Crystals of space group Pnma: Poisson's ratio and density

The table lists the Poisson's ratio and density of 6 crystals of space group Pnma, calculated with r2SCAN in the unnamed code. The mean atomic mass requires no calculation beyond the formula.

| crystal | mean atomic mass (u) | Poisson's ratio | density (g/cm³) |
|---|---|---|---|
| BaZrTe3 | 122.27 | 0.266 | 5.912 |
| BaZrSe3 | 93.09 | 0.262 | 5.537 |
| PtSi | 111.58 | 0.322 | 12.289 |
| BaZrS3 | 64.95 | 0.260 | 4.352 |
| GaIr | 130.97 | 0.368 | 14.408 |
| GdScO3 | 50.04 | 0.286 | 6.641 |

The highest Poisson's ratio belongs to GaIr, at 0.368. The lowest Poisson's ratio belongs to BaZrS3, at 0.260. Sorted by the Poisson's ratio, the crystals fall in exactly the same order as sorted by the density, without exception. Averaged over the 3 crystals that contain zirconium, the Poisson's ratio is 0.263. Averaged over the others, it is 0.325. Along BaZrS3 0.260, BaZrSe3 0.262, BaZrTe3 0.266, one element moves down its group and the Poisson's ratio grows each time.